This table holds calculated volume per atom and Fermi velocity for 9 crystals of the Cu3Au type that contain palladium. The method was r2SCAN+rVV10, run in VASP.

| crystal | volume per atom (Å³) | mean Fermi velocity (×10⁵ m/s) |
|---|---|---|
| LaPd3 | 18.3 | 7.8 |
| HgPd3 | 16.0 | 3.6 |
| Cd3Pd | 18.4 | 12.5 |
| InPd3 | 15.9 | 3.7 |
| YPd3 | 17.0 | 4.7 |
| LuPd3 | 16.5 | 4.5 |
| MgPd3 | 15.0 | 3.3 |
| Au3Pd | 16.7 | 9.1 |
| FePd3 | 14.3 | 3.7 |

The volume per atom ranges from 14.3 Å³ for FePd3 to 18.4 Å³ for Cd3Pd. Compare the Fermi velocity with the volume per atom. In most cases the crystal whose Fermi velocity is higher also has the larger volume per atom. Compare FePd3 and HgPd3. FePd3 has the higher Fermi velocity, 3.7 ×10⁵ m/s against 3.6 ×10⁵ m/s. But its volume per atom, 14.3 Å³, is smaller than the 16.0 Å³ of HgPd3.